**Computed maximum atomic spin moment and density of states near the Fermi level, point defects in crystals that contain iron**

Below are maximum atomic spin moment and density of states near the Fermi level for 13 point defects in crystals that contain iron. All values come from PBE calculations run in VASP.

| crystal | crystal structure | defect | max. spin moment of an atom (μB) | DOS within 0.4 eV of the Fermi level (states/eV per atom) |
|---|---|---|---|---|
| Fe2Ni3 | R-3m | 16.7% Mn | 2.557 | 1.308 |
| Fe2CoNi | P4/mmm | 12.5% Zn | 2.739 | 1.093 |
| AlFe | CsCl type | Sn-doped, cell of 32 atoms | 0.885 | 1.074 |
| Fe3Ge | Cu3Au type | Ge-on-Fe antisite, cell of 32 atoms | 2.323 | 0.924 |
| FeNi | P4mm | 12.5% Al | 2.660 | 0.900 |
| FeCo2Sn3 | Pmma | 8.33% Ge | 1.667 | 0.868 |
| Fe7Co6Ni | P2/m | Co-on-Fe antisite (site 2 of 4), cell of 28 atoms | 2.794 | 0.839 |
| Fe5Ni4Pt | Pmmm | 12.5% Co | 2.750 | 0.825 |
| FeRu2Si | Heusler | Au-doped, cell of 32 atoms | 3.029 | 0.706 |
| CrFeN2 | P3m1 | 25% S | 1.636 | 0.697 |
| LuGaFeO4 | R3m | Ga-on-Lu antisite, cell of 28 atoms | 3.594 | 0.383 |
| Rb4FeSbCl12 | P4/mmm | Sb interstitial, cell of 37 atoms | 3.778 | 0.211 |
| Ba2NbFeO6 | Amm2 | Ba vacancy, cell of 29 atoms | 3.735 | 0.143 |

For most crystals, the higher the density of states near the Fermi level, the smaller the maximum atomic spin moment. Fe2CoNi with 12.5% Zn and CrFeN2 with 25% S go against this. Fe2CoNi with 12.5% Zn has the higher density of states near the Fermi level (1.093 states/eV per atom against 0.697 states/eV per atom), yet its maximum atomic spin moment, 2.739 μB, is larger than that of CrFeN2 with 25% S, 1.636 μB.